## A table of minimum optical phonon frequency and lattice parameter a for crystals of space group P6/mmm that contain gold

This table lists the minimum optical phonon frequency and lattice parameter a of 6 crystals of space group P6/mmm that contain gold. All values were calculated with PET-OMat-S in UPET.

```
crystal,min. optical phonon at Γ (cm⁻¹),a (Å)
LaAu2,52,4.7947
SrAu5,37,5.7168
In2Ni3Au,33,5.2034
NaAu2,21,4.9217
LiAu2,-31,4.7219
CaHfAu10,-48,5.4268
```

Now compare minimum optical phonon frequency and lattice parameter a. In this table there is no clear relation between them. For SrAu5 the lattice parameter a is 5.7168 Å. No crystal in the table goes above that. For LiAu2 it is 4.7219 Å, and none goes below. A word on signs. The table lists imaginary phonon frequencies as negative values. Any such value tells us that this form of the structure is not stable.